# Computed band gaps of crystals of three elements

Here we have 11 crystals of three elements. Their band gaps were computed with HSE03, using the unnamed code. The geometries come from an earlier relaxation with PBEsol. The mean atomic mass simply comes from the formula and is not an output of the calculations.

| crystal | band gap (eV) | mean atomic mass (u) |
|---|---|---|
| HoNiSb (half-Heusler) | 0.0 | 115.1 |
| VAsBr (Cmmm) | 0.0 | 68.6 |
| DyNiSb (half-Heusler) | 0.0 | 114.3 |
| Hf2VO6 (P-3m1) | 0.0 | 56.0 |
| TbNiSb (half-Heusler) | 0.3 | 113.1 |
| Ga2SbAs (P-4m2) | 0.5 | 84.0 |
| ZrHfS4 (Pc) | 1.6 | 66.3 |
| GaBiO3 (R32) | 2.3 | 65.3 |
| BC2N (Pmm2) | 2.6 | 12.2 |
| ScInO3 (R3c) | 4.2 | 41.6 |
| YTaO4 (C2/c) | 5.4 | 55.6 |

If you compare crystals two at a time, the one with the higher mean atomic mass mostly has the smaller band gap. Look at Ga2SbAs and Hf2VO6 to see that the rule is not strict: Ga2SbAs has a higher mean atomic mass (84.0 u against 56.0 u), but a larger band gap (0.5 eV against 0.0 eV). Although Hf2VO6 and YTaO4 share nearly the same mean atomic mass, 56.0 u and 55.6 u, their band gaps of 0.0 eV and 5.4 eV are clearly different.